The table lists the elastic constant C13, minimum optical phonon frequency and elastic constant C44 of 17 crystals of space group R3m. All values were calculated with PET-OMat-S in UPET 0.3.1.

```
crystal       C13 (GPa)  min. optical phonon at Γ (cm⁻¹)  C44 (GPa)
NaBiPI            17.39                               50      15.19
Si2Ge5C3          81.39                               54      53.33
Al2Ga3Sb2As3      27.28                               37      29.40
CrWMoC2          219.61                               72      53.61
Y2Pd2BiSb         52.24                               68      39.19
Al5In2Sb2As5      30.87                               28      26.82
CoNi2Cu2         100.00                               75      62.34
Ga4InSb3P2        23.76                               32      26.12
Al5Sb2P3          36.21                               40      30.56
Ga3In2N5          69.50                               60      63.33
Ga7P5N2           39.97                               45      45.97
VInGeC            64.47                               62      12.25
Ga3In4AsP6        32.13                               31      31.00
TiNb4CN4         221.81                               84     145.62
Si3Ge5Sn2         28.78                               35      32.88
WSi4C5            78.99                               79      99.59
Y2CoAgBi2         47.27                               71      39.38
```

A higher elastic constant C13 usually goes with a higher minimum optical phonon frequency in this table. Compare Ga3In4AsP6 and NaBiPI. Ga3In4AsP6 has the higher elastic constant C13, 32.13 GPa against 17.39 GPa. Its minimum optical phonon frequency, 31 cm⁻¹, is still lower than the 50 cm⁻¹ of NaBiPI. The 3 crystals that contain arsenic have a mean minimum optical phonon frequency of 32 cm⁻¹. The rest average 59 cm⁻¹. The minimum optical phonon frequency is highest for TiNb4CN4 and lowest for Al5In2Sb2As5. The two values are 84 cm⁻¹ and 28 cm⁻¹.

Whether each crystal can be made is not known from these calculations. Some are paper structures only.